Computed maximum atomic spin moment and gap between filled and empty levels of selected fluorine interstitials

For 6 fluorine interstitials, the maximum atomic spin moment and gap between filled and empty levels given below were obtained from PBEsol calculations performed in CP2K.

| crystal | crystal structure | defect | max. spin moment of an atom (μB) | gap between filled and empty levels (eV) |
|---|---|---|---|---|
| Hf2SiGeO8 | I-4 | F interstitial, cell of 25 atoms | 0.397 | 0.415 |
| Li2HfMoO6 | R3 | F interstitial, cell of 41 atoms | 0.472 | 1.016 |
| TiO2 | P4_2/mnm | F interstitial, cell of 25 atoms | 0.485 | 1.013 |
| Mg2SiO4 | spinel | F interstitial, cell of 29 atoms | 0.652 | 1.377 |
| MgF2 | P4_2/mnm | F interstitial, cell of 25 atoms | 0.441 | 1.453 |
| GeO2 | P4_12_12 | F interstitial, cell of 25 atoms | 0.647 | 0.830 |

The maximum atomic spin moment shows no systematic dependence on the gap between filled and empty levels among these crystals. Among the entries, the largest maximum atomic spin moment belongs to the F interstitial in Mg2SiO4, at 0.652 μB, and the smallest to the F interstitial in Hf2SiGeO8, at 0.397 μB.